Densities of crystals that contain sulfur

Calculations with PET-MAD-S 1.6, run in UPET, gave the densities of 9 crystals that contain sulfur, which are listed in the table. The mean atomic mass in the table was not a result of the calculations but followed from the formula of each crystal.

```
crystal               mean atomic mass (u)  density (g/cm³)
SnPb2SeS2 (P3m1)                       113             6.92
GaCuTeS (I2_12_12_1)                    73             5.35
Ta3VS10 (Pm)                            65             4.64
Ba3Sc2S6 (I4/mmm)                       63             3.77
MgCdSeS (Pmm2)                          62             4.01
MgIn2S4 (spinel)                        55             4.03
Ti2VWS8 (Cmm2)                          49             4.36
Na5InSe2S2 (P2_1)                       45             3.03
Al3GaS6 (Cm)                            34             3.01
```

In this set, the density was highest for SnPb2SeS2, with 6.92 g/cm³, and lowest for Al3GaS6, with 3.01 g/cm³. Across the table, the density was generally higher for crystals whose mean atomic mass was higher.

Ba3Sc2S6 did not follow this tendency. Its mean atomic mass was higher than that of Ti2VWS8 (63 u against 49 u), yet its density was lower, at 3.77 g/cm³ against 4.36 g/cm³. The volume per atom explained the result: 27.82 Å³ for Ba3Sc2S6 against 18.64 Å³ for Ti2VWS8. This difference more than made up for the heavier atoms of Ba3Sc2S6, so Ba3Sc2S6 was the less dense crystal.